Crystals of space group P-6m2 and their calculated transverse speed of sound, formation energy, elastic constant C11 and elastic constant C33

Calculations with PBE, carried out in CP2K 2026.2, provide the transverse speed of sound, formation energy, elastic constant C11 and elastic constant C33 of the 8 crystals of space group P-6m2 listed in the table below.

| crystal | transverse speed of sound (km/s) | formation energy (eV/atom) | C11 (GPa) | C33 (GPa) |
|---|---|---|---|---|
| Y2Te2O | 1.968 | −1.9014 | 98.0 | 164 |
| Y2Te2S | 1.877 | −1.5003 | 75.2 | 122 |
| Y4As2Se3 | 2.093 | −1.4570 | 96.6 | 111 |
| Ge3Pb | 1.997 | 0.1763 | 79.5 | 92 |
| KSn2AsBr2 | 1.678 | −0.7801 | 38.4 | 56 |
| PtRu5 | 3.370 | 0.0059 | 536.9 | 556 |
| Y2Te2Se | 1.684 | −1.3849 | 68.7 | 113 |
| LaScO3 | 2.818 | −3.1441 | 151.0 | 337 |

The elastic constant C11 and the transverse speed of sound tend to increase together: crystals with a higher elastic constant C11 mostly show a higher transverse speed of sound. Compared with Y4As2Se3, Y2Te2O has the higher elastic constant C11 (98.0 GPa against 96.6 GPa) and nevertheless the lower transverse speed of sound (1.968 km/s against 2.093 km/s), contrary to the tendency. Replacing one element by the next member of its group, as in Y2Te2O 1.968 km/s, Y2Te2S 1.877 km/s, Y2Te2Se 1.684 km/s, lowers the transverse speed of sound at each step.